## A look at change in volume per atom, distance to the site's neighbours and maximum atomic spin moment in point defects in crystals that contain niobium

The table below gathers 7 point defects in crystals that contain niobium and gives their change in volume per atom, distance to the site's neighbours and maximum atomic spin moment, all calculated with PBEsol in VASP.

```
crystal    crystal structure                      defect  change in volume (%)  mean distance to neighbours (Å)  max. spin moment of an atom (μB)
TaNbV2O10                 P4                       10% N                  0.65                             1.76                               0.4
Y2TaNbO8                  P2                     6.25% N                  0.47                             1.90                               0.5
LiNbF6                   R-3                     16.7% O                 -0.38                             2.02                               0.7
LiNbO3                   R3c  Ti-doped, cell of 40 atoms                 -0.51                             1.97                               0.1
LiNbCl6                  R-3   W-doped, cell of 32 atoms                 -0.92                             2.32                               0.6
HfNb3C4                 R-3m  Cr-doped, cell of 32 atoms                 -1.16                             2.18                               1.6
NbSnS2              P6_3/mmc  Mn-doped, cell of 32 atoms                 -2.27                             2.54                               4.0
```

There is a general trend linking the two properties. Crystals whose distance to the site's neighbours is larger mostly have a change in volume per atom that is smaller. Not every crystal follows suit. Although LiNbF6 with 16.7% O exceeds Ti-doped LiNbO3 in distance to the site's neighbours, with 2.02 Å against 1.97 Å, its change in volume per atom of -0.38 % is larger than that of Ti-doped LiNbO3, which is -0.51 %. Averaged over the 3 crystals that contain oxygen, the change in volume per atom comes to 0.20 %. The remaining crystals average -1.18 %. Mn-doped NbSnS2 has the smallest change in volume per atom in the table (-2.27 %), and TaNbV2O10 with 10% N the largest (0.65 %).